We calculated the minimum direct gaps for 14 crystals that contain oxygen with PBEsol in VASP, and the results are listed below. Unlike the other columns, the mean atomic mass is not calculated from the crystal structure but from the formula alone.

| crystal | structure | mean atomic mass (u) | minimum direct gap (eV) |
|---|---|---|---|
| Nb2AgBiO6 | Pmm2 | 60 | 0.4 |
| CaTaBiO6 | F-43m | 58 | 1.1 |
| AlCoO3 | R-3 | 27 | 1.2 |
| LiPSO | P3m1 | 21 | 1.6 |
| Si3PbO8 | C2 | 35 | 2.0 |
| Ge3Bi2O9 | P6_3/m | 56 | 2.9 |
| CaHf2SnO6 | Amm2 | 61 | 3.0 |
| SrTiGeO5 | P2_1/c | 36 | 3.0 |
| La2YSc3O9 | P3m1 | 43 | 3.1 |
| Ba2Hf3PbO9 | P4/mmm | 77 | 3.5 |
| Ti3SiO8 | C2 | 25 | 3.5 |
| SrCaHfSnO6 | F-43m | 52 | 3.8 |
| Hf2ZnO5 | Cmcm | 63 | 4.0 |
| Na2Si2O5 | I4_1/a | 20 | 4.1 |

The minimum direct gap runs from 0.4 eV for Nb2AgBiO6 up to 4.1 eV for Na2Si2O5. The mean atomic mass does not follow the minimum direct gap in any clear way for these crystals. The crystals that contain bismuth, 3 in all, have a mean minimum direct gap of 1.5 eV, while the other crystals have a mean of 3.0 eV.